Crystals of space group R-3m and their calculated Debye temperature and elastic constant C33

The following table reports calculated Debye temperature and elastic constant C33 for 13 crystals of space group R-3m. The calculations were made with PBEsol, and CP2K 2026.2 was used throughout.

| crystal | elastic Debye temperature (K) | C33 (GPa) |
|---|---|---|
| ScInN2 | 587.03 | 349.5 |
| ZnGeN2 | 550.09 | 400.8 |
| CuScO2 | 457.50 | 387.4 |
| LiYS2 | 387.68 | 76.2 |
| KYS2 | 350.29 | 77.3 |
| ScTlSe2 | 233.40 | 92.1 |
| BaCdF4 | 218.18 | 131.7 |
| YTlSe2 | 216.15 | 79.0 |
| KN3 | 205.44 | 47.0 |
| LuTlSe2 | 200.79 | 83.9 |
| Ca3La3CdPb | 182.63 | 62.8 |
| RbN3 | 155.02 | 36.2 |
| Ca3La3Cd2 | 145.98 | 47.0 |

As a rule, the Debye temperature and the elastic constant C33 rise together in this table, although individual crystals may depart from this. The tendency does not hold for LiYS2 and BaCdF4. With a Debye temperature of 387.68 K, LiYS2 lies above BaCdF4 at 218.18 K, yet the elastic constant C33 of LiYS2 is lower, with 76.2 GPa against 131.7 GPa. An additional case of this kind is given by KYS2 and LuTlSe2, for which the higher Debye temperature belongs to KYS2 (350.29 K, compared with 200.79 K for LuTlSe2), whereas the elastic constant C33 of KYS2 is lower (77.3 GPa, compared with 83.9 GPa).